The table below lists 10 films with (001) faces with their ionisation energy, electron affinity and band gap. All of these values come from PBE0@PBE calculations run in GPAW. One thing to keep in mind is that the structures were relaxed with PBEsol before these calculations were done.

```
crystal,crystal structure,film,ionisation energy (eV),electron affinity (eV),band gap (eV)
SrF2(001),Pnma,3.7 Å,10.75,0.997,9.75
CaF2(001),Pnma,7.0 Å,10.28,0.720,9.56
YNbO4(001),P2/c,10.5 Å,8.78,2.531,6.25
LaSbO4(001),Pbcn,7.7 Å,7.97,3.321,4.65
AgCl(001),rock salt,10.9 Å,6.97,3.638,3.33
Na3PS4(001),I-43m,17.3 Å,6.81,2.571,4.24
BiS2(001),C2/m,4.4 Å,6.37,3.428,2.94
AlN(001),rock salt,4.0 Å,6.16,1.334,4.82
Ba2HfO4(001),I4/mmm,13.3 Å,5.31,0.550,4.76
Si3Ge(001),P2/m,"13.4 Å, H-capped",5.10,3.138,1.97
```

- As a rough pattern, crystals with a larger band gap tend to have a smaller electron affinity, though not every pair follows it.
- One pair that breaks the pattern is SrF2(001) and Ba2HfO4(001). The band gap of SrF2(001) is 9.75 eV and that of Ba2HfO4(001) is 4.76 eV, yet the electron affinity of SrF2(001), 0.997 eV, is larger than the 0.550 eV of Ba2HfO4(001).
- The electron affinity is largest for AgCl(001) (3.638 eV) and smallest for Ba2HfO4(001) (0.550 eV).